**Crystals of two elements: minimum optical phonon frequency, density and maximum zone-centre phonon frequency without LO shift**

This table covers 10 crystals of two elements. It shows minimum optical phonon frequency, density and maximum zone-centre phonon frequency without LO shift. These were computed with PBEsol+SOC, using the unnamed code. Note on the mass column: it is taken from the formula, not from the calculations.

| crystal | min. optical phonon at Γ (cm⁻¹) | density (g/cm³) | mean atomic mass (u) | max. phonon at Γ, no LO shift (cm⁻¹) |
|---|---|---|---|---|
| Au3Bi (Fm-3m) | 56 | 16.7 | 200 | 81.8 |
| In2O (Pn-3m) | −86 | 6.4 | 82 | 314.6 |
| Li3Bi (Fm-3m) | 164 | 5.2 | 57 | 318.2 |
| TaAl3 (I4/mmm) | 163 | 7.0 | 65 | 360.2 |
| Ag2O (Pn-3m) | 43 | 7.4 | 77 | 563.2 |
| Cu2O (Pn-3m) | 68 | 6.3 | 48 | 651.2 |
| HfO2 (P4_2/nmc) | 74 | 10.6 | 70 | 663.7 |
| Li2O (Pn-3m) | −82 | 1.4 | 10 | 740.2 |
| LaB6 (Pm-3m) | 186 | 4.8 | 29 | 1286.8 |
| YB6 (Pm-3m) | 107 | 3.8 | 22 | 1363.6 |

Compare mean atomic mass and density. In most cases, the crystal with the higher mean atomic mass also has the higher density. The tendency does not hold for In2O and HfO2. The mean atomic mass is 82 u for In2O and 70 u for HfO2. The density is 6.4 g/cm³ for In2O and 10.6 g/cm³ for HfO2, so lower for In2O.

The volume per atom of In2O is 21.12 Å³. For HfO2 it is 10.95 Å³. This is why In2O is the less dense crystal, even with the heavier atoms. Density depends only on mass and volume per atom. The highest density in the table belongs to Au3Bi. The lowest belongs to Li2O.

The table lists phonon frequencies. Negative numbers here mark imaginary frequencies. These show that the structure is unstable in this form.